### Density, formation energy and mean nearest-neighbour distance of crystals of space group P2_1/c

We consider 10 crystals of space group P2_1/c. Their density, formation energy and mean nearest-neighbour distance were calculated at the SevenNet-l3i5+D3(BJ) level with SevenNet 0.13.0 and are listed in the table.

| crystal | density (g/cm³) | formation energy (eV/atom) | mean nearest-neighbour distance (Å) |
|---|---|---|---|
| HfO2 | 10.1 | −3.6256 | 2.08 |
| BaLa2HfO6 | 7.0 | −3.3771 | 2.19 |
| NbNO | 6.2 | −1.7036 | 2.02 |
| BaSnO2 | 6.0 | −2.0938 | 2.24 |
| SiGeO4 | 5.3 | −2.2104 | 1.79 |
| Te3Cl2 | 5.1 | −0.3752 | 2.61 |
| KAgO2 | 4.9 | −0.6259 | 2.18 |
| LiBeN | 2.0 | −0.9957 | 1.75 |
| H8SeC9 | 1.7 | −0.0325 | 1.21 |
| H8C9S | 1.4 | −0.0667 | 1.20 |

The highest density in the table belongs to HfO2 (10.1 g/cm³), and the lowest to H8C9S (1.4 g/cm³). In general, the formation energy is lower where the density is higher, with some exceptions. NbNO runs against this trend. Its density is higher than that of SiGeO4 (6.2 g/cm³ against 5.3 g/cm³), yet its formation energy is higher (−1.7036 eV/atom against −2.2104 eV/atom). A further exception is found for Te3Cl2 and LiBeN: Te3Cl2 has the higher density (5.1 g/cm³ against 2.0 g/cm³), yet its formation energy of −0.3752 eV/atom is higher than the value of −0.9957 eV/atom for LiBeN. The 6 crystals that contain oxygen have a mean density of 6.6 g/cm³, the others one of 2.5 g/cm³.